### Calculated minimum direct gap, effective electron mass and lattice parameter a for a set of crystals of space group C2/m that contain oxygen

VASP calculations with rSCAN give the minimum direct gap, effective electron mass and lattice parameter a of the 8 crystals of space group C2/m that contain oxygen listed here. The mean atomic mass is not a calculated result but follows from the formula.

```
crystal,minimum direct gap (eV),electron mass (mₑ),mean atomic mass (u),a (Å)
HfSi3O8,4.107,0.969,32.6,8.54
Li2AlGaO4,5.932,0.490,21.8,9.64
Si3GeO8,4.847,0.469,23.7,8.45
ScInO3,3.610,0.431,41.6,11.97
Na2AlGaO4,4.979,0.371,25.8,10.69
AlInO3,2.870,0.289,38.0,11.17
AlGaAg2O4,1.682,0.281,47.1,11.84
GaInO3,2.106,0.212,46.5,11.24
```

ScInO3 has the largest lattice parameter a (11.97 Å), Si3GeO8 the smallest (8.45 Å). Where the mean atomic mass is higher, the lattice parameter a is usually larger too.

Counter to this, the lattice parameter a of HfSi3O8 (8.54 Å) is smaller than that of Li2AlGaO4 (9.64 Å), although HfSi3O8 has the higher mean atomic mass (32.6 u against 21.8 u). Crystals that contain indium (3 in total) average 11.46 Å in lattice parameter a, the others 9.83 Å. These calculations leave open whether all crystals can be made, and some are known only on paper.